Here you will find calculated values of the density of states near the Fermi level and work function for 8 films that contain nickel. The calculations were done with HSE06 in the unnamed plane-wave code. Before these calculations, all structures were relaxed with a different method, r2SCAN.

```
crystal            crystal structure    film  DOS within 0.2 eV of the Fermi level (states/eV per atom)  work function (eV)
NiPdGe2(010)                  P2_1/m   5.3 Å                                                       0.28               4.430
NiSi2(311)                  fluorite   4.9 Å                                                       0.30               4.836
Ni3Sn(10-10)                P6_3/mmc   4.5 Å                                                       0.52               4.520
Ni2PtRu3(100)                   Pmma   7.4 Å                                                       0.85               5.022
Al6NiCuPt2(11-20)               P3m1   8.3 Å                                                       0.29               4.839
Al4CoNiRu2(100)               I4/mmm  10.4 Å                                                       0.36               4.801
ZnBe6Ni(11-20)                  R-3m   9.2 Å                                                       0.22               5.099
NiCuAgSn(010)                 P2_1/m   8.6 Å                                                       0.31               4.594
```

There is no clear connection between the work function and the density of states near the Fermi level among these crystals. The density of states near the Fermi level ranges from 0.22 states/eV per atom for ZnBe6Ni(11-20) to 0.85 states/eV per atom for Ni2PtRu3(100).